# Band gaps for a set of crystals of space group C2

For 12 crystals of space group C2 we calculated the band gaps with PBE, using GPAW 26.7.0, and collected the results in the table below. All crystal structures were first relaxed with PBEsol, and the calculations were then done on those structures. The column with the mean atomic mass was not calculated. It is simply worked out from the chemical formula.

```
crystal     mean atomic mass (u)  band gap (eV)
Al8CoCu3                   38.79            0.0
SiGePb                    102.64            0.0
NbNiSi2Ge2                 58.84            0.0
TiWSi2Ge2                  72.19            0.0
Te8S                      116.98            0.2
Zn2BeHgTe4                106.35            1.1
ZrHfSe2S2                  81.96            1.7
Si3PbO8                    34.95            2.0
AgAsO2                     53.70            2.3
MgZnAs2O7                  31.96            2.5
Si3SnO8                    27.58            3.6
Si3GeO8                    23.74            4.9
```

Across the table, a higher mean atomic mass tends to go with a smaller band gap. ZrHfSe2S2 and Al8CoCu3 are an example where the tendency fails: the mean atomic mass of ZrHfSe2S2 is higher (81.96 u against 38.79 u), and still its band gap, 1.7 eV, is larger than the 0.0 eV found for Al8CoCu3.

Compare Zn2BeHgTe4 with NbNiSi2Ge2 as well: Zn2BeHgTe4 has the higher mean atomic mass of the two, 106.35 u against 58.84 u, and still its band gap, 1.1 eV, is larger than the 0.0 eV found for NbNiSi2Ge2. On average, the band gap is 3.1 eV for the 5 crystals that contain oxygen, and 0.4 eV for the rest. Moving one element down a group of the periodic table while keeping the rest fixed gives Si3GeO8 4.9 eV, Si3SnO8 3.6 eV, Si3PbO8 2.0 eV. The band gap drops at every step.